## Computed Poisson's ratio and transverse speed of sound for a set of crystals of space group Pm-3m

For 14 crystals of space group Pm-3m we collect here the Poisson's ratio and transverse speed of sound, obtained from calculations with PBEsol in the unnamed plane-wave code.

```json
[
  {"crystal": "Ti3NbC4", "Poisson's ratio": 0.214, "transverse speed of sound (km/s)": 5.89},
  {"crystal": "TaV3C4", "Poisson's ratio": 0.215, "transverse speed of sound (km/s)": 5.22},
  {"crystal": "Sc3GaO", "Poisson's ratio": 0.231, "transverse speed of sound (km/s)": 4.04},
  {"crystal": "Ca3VSe4", "Poisson's ratio": 0.231, "transverse speed of sound (km/s)": 2.94},
  {"crystal": "Sc3InO", "Poisson's ratio": 0.233, "transverse speed of sound (km/s)": 3.68},
  {"crystal": "Sc3AlO", "Poisson's ratio": 0.234, "transverse speed of sound (km/s)": 4.44},
  {"crystal": "ThY3N4", "Poisson's ratio": 0.239, "transverse speed of sound (km/s)": 3.84},
  {"crystal": "ZrHf3N4", "Poisson's ratio": 0.255, "transverse speed of sound (km/s)": 3.66},
  {"crystal": "SnPb3S4", "Poisson's ratio": 0.273, "transverse speed of sound (km/s)": 2.12},
  {"crystal": "Th3YN4", "Poisson's ratio": 0.278, "transverse speed of sound (km/s)": 3.02},
  {"crystal": "CdPb3Te4", "Poisson's ratio": 0.279, "transverse speed of sound (km/s)": 1.72},
  {"crystal": "Zr4As3N", "Poisson's ratio": 0.286, "transverse speed of sound (km/s)": 3.21},
  {"crystal": "Cd4SO3", "Poisson's ratio": 0.331, "transverse speed of sound (km/s)": 2.47},
  {"crystal": "WO", "Poisson's ratio": 0.338, "transverse speed of sound (km/s)": 2.88}
]
```

The Poisson's ratio spans a range from 0.214 for Ti3NbC4 to 0.338 for WO. On the whole, the Poisson's ratio is lower in crystals whose transverse speed of sound is higher, although not in every case. One exception is ThY3N4: its transverse speed of sound of 3.84 km/s is higher than that of Ca3VSe4 (2.94 km/s), but its Poisson's ratio, 0.239, is higher than the 0.231 of Ca3VSe4. Averaged over the 3 crystals that contain scandium, the Poisson's ratio is 0.233, compared with 0.267 for the remaining ones.